The table below lists the density and density of states near the Fermi level of 18 crystals that contain palladium. All values were calculated with LAK in VASP 6.6.1.

```
crystal	structure	density (g/cm³)	DOS within 0.2 eV of the Fermi level (states/eV per atom)
AlPd	CsCl type	7.50	0.3
InAuPd3Sn	P3m1	11.23	0.4
Ga2Pd	antifluorite	7.41	0.4
Pd2PtIrSi4	Pm	9.77	0.2
Al2Pd	P-62m	5.79	0.3
NbPd3	I4/mmm	10.45	0.5
CaPd2Si2	I4/mmm	5.75	0.5
CoPdSi2	Pmc2_1	6.87	0.3
MgPdSb	half-Heusler	6.43	0.4
CoPd2PtSi4	Pm	8.36	0.2
SrPd2As2	I4/mmm	7.18	0.4
PdPtSi2	Pmc2_1	9.66	0.3
LaPd5	P6/mmm	9.29	0.8
TaPd	P4/nmm	13.84	0.5
PdSi2	fluorite	5.49	0.3
PdSb	P6_3/mmc	7.11	0.7
PdSb	NiAs type	8.53	0.5
NiPdGe2	Pmn2_1	8.28	0.3
```

At the top end, the density of TaPd was 13.84 g/cm³. At the bottom end was PdSi2, with a density of 5.49 g/cm³. Within this set of crystals, density and density of states near the Fermi level showed no clear connection. For SrPd2As2 and PdSb (P6_3/mmc), the density was nearly equal, 7.18 g/cm³ against 7.11 g/cm³, yet the density of states near the Fermi level differed clearly, 0.4 states/eV per atom against 0.7 states/eV per atom.